Computed density of states near the Fermi level, Fermi velocity and formation energy of selected crystals of space group P3m1 that contain nitrogen

The table lists the density of states near the Fermi level, Fermi velocity and formation energy of 9 crystals of space group P3m1 that contain nitrogen, as calculated at the PBE level with GPAW 26.7.0. Unlike the other quantities, the mean atomic mass follows from the composition alone and was not obtained from the calculations.

```
crystal,mean atomic mass (u),DOS within 0.2 eV of the Fermi level (states/eV per atom),mean Fermi velocity (×10⁵ m/s),formation energy (eV/atom)
ZrTaCN,74.55,0.217,5.33,-1.075
TiMoN,52.61,0.425,4.73,-0.833
NbMoCN,53.72,0.191,3.56,-0.595
ZrPbBiN,130.35,0.414,8.28,-0.513
ZrPbSbN,108.55,0.447,7.80,-0.503
ZrPbAsN,96.84,0.454,6.19,-0.464
NbCrCN,42.73,0.235,2.60,-0.448
AlWCN,59.21,0.246,3.92,-0.213
SnPbSbN,115.42,0.309,10.00,0.208
```

Crystals with a higher mean atomic mass tend to have a higher Fermi velocity as well. Not every pair fits. For NbMoCN the mean atomic mass is 53.72 u and the Fermi velocity is 3.56 ×10⁵ m/s. For TiMoN they are 52.61 u and 4.73 ×10⁵ m/s. The Fermi velocity of NbMoCN is lower, although its mean atomic mass is higher. Along the series ZrPbAsN 6.19 ×10⁵ m/s, ZrPbSbN 7.80 ×10⁵ m/s, ZrPbBiN 8.28 ×10⁵ m/s, obtained by replacing one element with its heavier group homologues, a steady rise in the Fermi velocity is observed.